Calculations with MACE-MPA-0 in MACE provided the minimum optical phonon frequency, formation energy, volume per atom and maximum zone-centre phonon frequency without LO shift of 11 crystals that contain germanium, which are summarized in the table below.

| crystal | structure | min. optical phonon at Γ (cm⁻¹) | formation energy (eV/atom) | volume per atom (Å³) | max. phonon at Γ, no LO shift (cm⁻¹) |
|---|---|---|---|---|---|
| BaAlGe | P-6m2 | 27 | -0.479 | 28.5 | 283.3 |
| Ge3As4 | P31c | 28 | 0.107 | 25.3 | 255.8 |
| Zr2Ge2SeO | P4mm | -218 | -1.183 | 17.3 | 304.5 |
| ZrTiSi2Ge2 | C2 | 111 | -0.462 | 16.1 | 313.8 |
| CoPt3Ge4 | Pm | 54 | -0.428 | 15.9 | 247.8 |
| NiIrGe2 | Pmn2_1 | 74 | -0.327 | 14.9 | 261.3 |
| PdPt5Si5Ge | Pm | 62 | -0.550 | 14.7 | 361.7 |
| Ru2W2Si7Ge | Pm | 67 | -0.271 | 13.4 | 355.7 |
| MgGeO2 | Amm2 | -230 | -1.862 | 12.9 | 519.0 |
| LaTiAlGeO6 | F-43m | -206 | -2.803 | 11.3 | 798.4 |
| ZrSi2GeO8 | Imm2 | -206 | -2.570 | 9.8 | 887.1 |

There is a general tendency for the volume per atom to be smaller in crystals whose maximum zone-centre phonon frequency without LO shift is higher. An exception is found in BaAlGe and CoPt3Ge4. The maximum zone-centre phonon frequency without LO shift is 283.3 cm⁻¹ for BaAlGe and 247.8 cm⁻¹ for CoPt3Ge4, so BaAlGe has the higher maximum zone-centre phonon frequency without LO shift, while its volume per atom, 28.5 Å³, is larger than that of CoPt3Ge4, 15.9 Å³. A further exception appears for Zr2Ge2SeO and NiIrGe2. Here Zr2Ge2SeO has a higher maximum zone-centre phonon frequency without LO shift, 304.5 cm⁻¹ compared with 261.3 cm⁻¹, but a volume per atom that is larger, 17.3 Å³ compared with 14.9 Å³. Crystals that contain oxygen, of which there are 4, show a mean maximum zone-centre phonon frequency without LO shift of 627.2 cm⁻¹, while the other crystals average 297.1 cm⁻¹. The maximum zone-centre phonon frequency without LO shift ranges from 247.8 cm⁻¹ for CoPt3Ge4 to 887.1 cm⁻¹ for ZrSi2GeO8.

A few frequencies in this table may be negative. These are imaginary frequencies, and their presence means the structure would not remain stable in the form shown.